## Crystals of four elements: maximum zone-centre phonon frequency without LO shift, mean nearest-neighbour distance, bulk modulus and shear modulus

Calculations with PET-MAD-S 1.6 in UPET provided the maximum zone-centre phonon frequency without LO shift, mean nearest-neighbour distance, bulk modulus and shear modulus of the 15 crystals of four elements in the table.

```
crystal	structure	max. phonon at Γ, no LO shift (cm⁻¹)	mean nearest-neighbour distance (Å)	bulk modulus (GPa)	shear modulus (GPa)
Cs3RbI2Br2	R-3m	96	3.6846	9.78	5
NaSr2AsI2	P-6m2	190	3.1862	25.60	9
ZnSnSbAs	R3m	227	2.5972	47.09	25
Na2MgZnAs2	P-4m2	312	2.7495	41.46	28
Nb3AlPtMo3	Pmm2	322	2.5720	187.60	98
CsY2CuS4	Cmcm	327	2.6220	57.48	34
Mg6TeSe3S2	P3m1	391	2.5330	47.78	18
Re3MoTe4S4	R3m	391	2.4920	69.96	33
Al3Ga2AsP4	Cm	440	2.3735	76.24	47
Al6SbAs3P2	P3m1	448	2.4412	68.59	39
Zr2HfTiSi8	Cm	451	2.5344	125.94	93
SrLi4TeC	R3m	513	2.4244	32.55	21
TiVWN3	Amm2	631	2.1141	305.83	234
La2VMoN4	P-6m2	708	2.2453	193.51	107
RbKAs2F12	P-1	730	1.8858	20.17	11
```

Crystals with a higher maximum zone-centre phonon frequency without LO shift tend to have a smaller mean nearest-neighbour distance, although not without exception. One deviation concerns Zr2HfTiSi8 and Re3MoTe4S4: with 451 cm⁻¹ against 391 cm⁻¹, Zr2HfTiSi8 has the higher maximum zone-centre phonon frequency without LO shift, yet its mean nearest-neighbour distance, 2.5344 Å, is larger than the 2.4920 Å of Re3MoTe4S4. The maximum zone-centre phonon frequency without LO shift ranges from 96 cm⁻¹ for Cs3RbI2Br2 to 730 cm⁻¹ for RbKAs2F12.